Calculated transverse speed of sound and elastic constant C11 of crystals of two elements

The table lists 15 crystals of two elements. For each, it gives the transverse speed of sound and elastic constant C11. The values were calculated with PET-MAD-S 1.6 in UPET 0.3.1.

\begin{tabular}{lrrr}
\hline
crystal & structure & transverse speed of sound (km/s) & C11 (GPa) \\
\hline
MoP & I4\_1md & 3.90 & 344 \\
WO3 & P4/nmm & 3.52 & 309 \\
Ge3N4 & P6\_3/m & 3.92 & 294 \\
ZrRu & CsCl type & 2.60 & 293 \\
GeSe & rock salt & 2.57 & 155 \\
Si11Sn & P3m1 & 4.23 & 150 \\
CdO & zinc blende & 1.43 & 113 \\
InS & rock salt & 2.13 & 97 \\
MgAu & CsCl type & 1.67 & 92 \\
ScCd & CsCl type & 2.44 & 88 \\
YHg & CsCl type & 1.67 & 82 \\
YPb2 & P6/mmm & 0.99 & 78 \\
AuSn3 & Cu3Au type & 1.01 & 64 \\
Ge5Pb3 & R3m & 1.33 & 52 \\
BaI2 & fluorite & 1.20 & 39 \\
\hline
\end{tabular}

The highest elastic constant C11 belonged to MoP. It came to 344 GPa. The lowest belonged to BaI2, at 39 GPa. A higher elastic constant C11 generally went with a higher transverse speed of sound. This was a tendency, not a strict rule. An exception appeared with WO3. Its elastic constant C11 of 309 GPa exceeded the 150 GPa of Si11Sn. Its transverse speed of sound of 3.52 km/s was nonetheless lower than that of Si11Sn, which was 4.23 km/s. The same happened with CdO and ScCd. CdO had a higher elastic constant C11 (113 GPa for CdO, 88 GPa for ScCd). But its transverse speed of sound was lower, at 1.43 km/s compared with 2.44 km/s. A similar elastic constant C11 did not mean a similar transverse speed of sound. Ge3N4 and ZrRu had elastic constant C11 values of 294 GPa and 293 GPa, but transverse speed of sound values of 3.92 km/s and 2.60 km/s.